### Work function and density of states near the Fermi level of films that contain platinum

Listed below are the work function and density of states near the Fermi level of 9 films that contain platinum. The values were calculated with VASP 6.6.1 at the r2SCAN+rVV10 level. The crystal structures were not relaxed in these calculations but taken from a prior relaxation with PBEsol.

```
crystal          crystal structure                    film  work function (eV)  DOS within 0.2 eV of the Fermi level (states/eV per atom)
ZnPt3(111)              Cu3Au type                   8.9 Å                5.31                                                      0.897
Fe2PdPt(100)                I4/mmm                   5.7 Å                4.83                                                      0.780
Al4Ni3Pt(110)               P4/mmm                   6.1 Å                4.94                                                      0.441
CoPtO2(11-20)                 R-3m                   5.6 Å                5.02                                                      0.369
Al2NiPt(100)                  P2_1                   9.5 Å                4.60                                                      0.361
Pt4Si2GePb(001)                  –  7 Å, Pb at the surface                4.44                                                      0.359
Pt2SiGe(001)                     –  7 Å, Ge at the surface                4.94                                                      0.335
Li2Pt3B(001)                P4_332                   6.8 Å                4.59                                                      0.305
Al4CuPt(110)                  Cmme                   4.4 Å                4.50                                                      0.266
```

A broad positive correlation between work function and density of states near the Fermi level is observed, with a larger work function mostly going together with a higher density of states near the Fermi level. One counterexample is found in CoPtO2(11-20), whose work function is larger than that of Fe2PdPt(100) (5.02 eV against 4.83 eV) while its density of states near the Fermi level is lower (0.369 states/eV per atom against 0.780 states/eV per atom). With 5.31 eV, the work function of ZnPt3(111) is the largest in the set. The smallest work function, 4.44 eV, is calculated for Pt4Si2GePb(001).